Calculated volume per atom, density and formation energy of crystals of space group R3m that contain tin

We calculate the volume per atom, density and formation energy of 16 crystals of space group R3m that contain tin with WC, using SIESTA 5.4.2, and collect the results in the table below. Unlike the other columns, the mean atomic mass comes from the chemical formula, not from a calculation.

| crystal | volume per atom (Å³) | density (g/cm³) | formation energy (eV/atom) | mean atomic mass (u) |
|---|---|---|---|---|
| Si4Ge2SnC3 | 15.54 | 4.41 | 0.36 | 41.23 |
| MgSnTeSe | 26.81 | 5.41 | -0.72 | 87.40 |
| GeSn2C | 22.52 | 5.94 | 0.66 | 80.52 |
| Si9Sn | 21.57 | 2.86 | 0.07 | 37.15 |
| Ni3Cu3Sn2 | 13.34 | 9.40 | -0.01 | 75.52 |
| Si4Sn | 22.94 | 3.34 | 0.12 | 46.21 |
| Ge4SnTe4S | 26.61 | 5.94 | -0.19 | 95.17 |
| NiCu4AgSn2 | 14.40 | 9.48 | 0.06 | 82.27 |
| Ge2SnN4 | 11.44 | 6.64 | -0.11 | 45.71 |
| TiSnPb2O6 | 13.10 | 8.58 | -1.95 | 67.70 |
| GeSnTeSe | 27.26 | 6.06 | -0.30 | 99.48 |
| SiGe2Sn | 25.38 | 4.78 | 0.08 | 73.01 |
| SnPbTeSe | 30.40 | 7.27 | -0.46 | 133.12 |
| Ge9Sn | 24.68 | 5.20 | 0.02 | 77.24 |
| SnGeSiC | 18.78 | 5.12 | 0.39 | 57.86 |
| SnPbTeS | 28.79 | 7.00 | -0.45 | 121.39 |

You can see a tendency for the volume per atom to be larger where the mean atomic mass is higher. NiCu4AgSn2 does not fit this tendency: its mean atomic mass is higher than that of Si4Sn (82.27 u against 46.21 u), yet its volume per atom is smaller, 14.40 Å³ against 22.94 Å³. Another exception appears for TiSnPb2O6 and Si9Sn. The mean atomic mass of TiSnPb2O6 is higher than that of Si9Sn, at 67.70 u versus 37.15 u, but TiSnPb2O6 has a smaller volume per atom: 13.10 Å³ compared with 21.57 Å³. Compare Si4Sn with Ge2SnN4. Their mean atomic masses almost match, at 46.21 u and 45.71 u, while their volumes per atom differ clearly, at 22.94 Å³ and 11.44 Å³. Averaged over the 5 crystals that contain tellurium, the volume per atom comes to 27.97 Å³. The other crystals give a mean of 18.52 Å³. SnPbTeSe has the largest volume per atom in the table, 30.40 Å³, and Ge2SnN4 has the smallest, 11.44 Å³.